**Crystals of space group Pmc2_1 that contain oxygen: density and lattice parameter b**

The table holds calculated density and lattice parameter b of 7 crystals of space group Pmc2_1 that contain oxygen. Method: PBE. Program: the unnamed code. Some of these crystals exist only on paper. Calculations of this kind cannot tell which ones can be made.

```
crystal       density (g/cm³)  b (Å)
Li2MnFeAs2O8            4.068  4.951
MgZnO2                  4.123  5.673
TaNbO5                  4.689  5.762
MgZnSnO4                5.426  5.294
NaInSnO4                5.809  5.609
InAgSnO4                6.991  5.829
InAuSnO4                8.485  5.904
```

Crystals with a higher density mostly have a larger lattice parameter b as well. MgZnSnO4 does not follow this. Its density is higher than that of MgZnO2, 5.426 g/cm³ against 4.123 g/cm³. Yet its lattice parameter b is smaller: 5.294 Å against 5.673 Å. A further exception follows. NaInSnO4 has a higher density than TaNbO5 (5.809 g/cm³ against 4.689 g/cm³). Its lattice parameter b is smaller (5.609 Å against 5.762 Å). The lattice parameter b is largest for InAuSnO4 (5.904 Å) and smallest for Li2MnFeAs2O8 (4.951 Å). Of the crystals in the table, 3 contain indium. Mean lattice parameter b of this group: 5.781 Å. Mean lattice parameter b of the others: 5.420 Å.